For 14 point defects in crystals that contain tantalum, the defect formation energy and density of states near the Fermi level listed in the table are results of calculations carried out with GPAW at the PBE+D3(BJ) level.

| crystal | crystal structure | defect | defect formation energy (eV) | DOS within 0.4 eV of the Fermi level (states/eV per atom) |
|---|---|---|---|---|
| TaWSe3S | P3m1 | Cu interstitial, cell of 25 atoms | 0.586 | 0.279 |
| TaWS4 | P-6m2 | Ta vacancy, cell of 23 atoms | 5.569 | 0.284 |
| TaMo3Se8 | P-6m2 | Se-on-Mo antisite (site 2 of 2), cell of 36 atoms | 4.630 | 0.310 |
| TaNbPdS6 | Cm | Nb interstitial, cell of 28 atoms | -0.906 | 0.312 |
| TaMoSe2S2 | P-6m2 | Ta-on-Se antisite, −3% biaxial strain in the (0001) plane, cell of 24 atoms | 2.007 | 0.314 |
| TaSbSe2S2 | P-6m2 | Sb-on-Se antisite, cell of 24 atoms | 1.082 | 0.317 |
| TaSnS4 | P2/m | Cu interstitial, cell of 25 atoms | -0.078 | 0.321 |
| ZrTaS4 | P2/m | Ta-on-Zr antisite, cell of 24 atoms | 1.560 | 0.400 |
| Hf2TiTa2Se10 | P3m1 | Se vacancy (site 4 of 10), cell of 44 atoms | 3.427 | 0.434 |
| Ta3NbS8 | C2/m | Nb-on-Ta antisite (site 1 of 2), cell of 24 atoms | 0.023 | 0.454 |
| TaMoS4 | P-6m2 | S-on-Mo antisite, cell of 24 atoms | 5.393 | 0.456 |
| TaWSe2S2 | P-6m2 | Ta-on-W antisite, cell of 24 atoms | -1.038 | 0.459 |
| TiTaTe4 | P-3m1 | Te vacancy (next to 3 Ta), cell of 23 atoms | 2.902 | 0.594 |
| TaVSe4 | P-6m2 | V vacancy, cell of 23 atoms | 3.863 | 0.683 |

Of the crystals in the table, the V vacancy in TaVSe4 has the highest density of states near the Fermi level, at 0.683 states/eV per atom, while the Cu interstitial in TaWSe3S has the lowest, at 0.279 states/eV per atom. The densities of states near the Fermi level do not follow the defect formation energies in any recognisable way across these crystals. The defect energies are for neutral defects, with atoms exchanged with the pure elements.